### Summary of phonon-limited resistivity at 300 K and density of states near the Fermi level across crystals of three elements

For 11 crystals of three elements, the table lists phonon-limited resistivity at 300 K and density of states near the Fermi level. These are calculated values, obtained with PBEsol in ABINIT 10.8.3. Unlike the other values, the mean atomic mass does not depend on the calculations, only on the formula.

```
crystal,mean atomic mass (u),resistivity from phonons at 300 K (μΩ cm),DOS within 0.2 eV of the Fermi level (states/eV per atom)
TiAlRu2 (Heusler),69,21.14,0.9
Sc3GaO (Pm-3m),44,26.65,0.6
CoPtSi (half-Heusler),94,4.26,0.5
Sc3InN (Pm-3m),53,19.63,0.5
Sc3ZnO (Pm-3m),43,21.48,0.4
Al2NiPt (Heusler),77,10.09,0.4
ZnNiSb (half-Heusler),82,7.48,0.4
HfNbN2 (P-6m2),75,24.30,0.3
PtRhSi (half-Heusler),109,3.34,0.3
ZrWN (P3m1),96,17.95,0.3
WMoC2 (P-6m2),76,9.27,0.2
```

If you compare two crystals, the one with the higher phonon-limited resistivity at 300 K usually has the lower mean atomic mass. There are exceptions, such as HfNbN2 compared with Sc3InN. The phonon-limited resistivity at 300 K is higher for HfNbN2, at 24.30 μΩ cm rather than 19.63 μΩ cm, and yet the mean atomic mass is higher, at 75 u rather than 53 u. Comparing ZrWN with ZnNiSb turns up another exception. The phonon-limited resistivity at 300 K of ZrWN is higher at 17.95 μΩ cm, against 7.48 μΩ cm for ZnNiSb, whereas its mean atomic mass is higher, at 96 u against 82 u. The phonon-limited resistivity at 300 K is highest for Sc3GaO, at 26.65 μΩ cm, and lowest for PtRhSi, at 3.34 μΩ cm.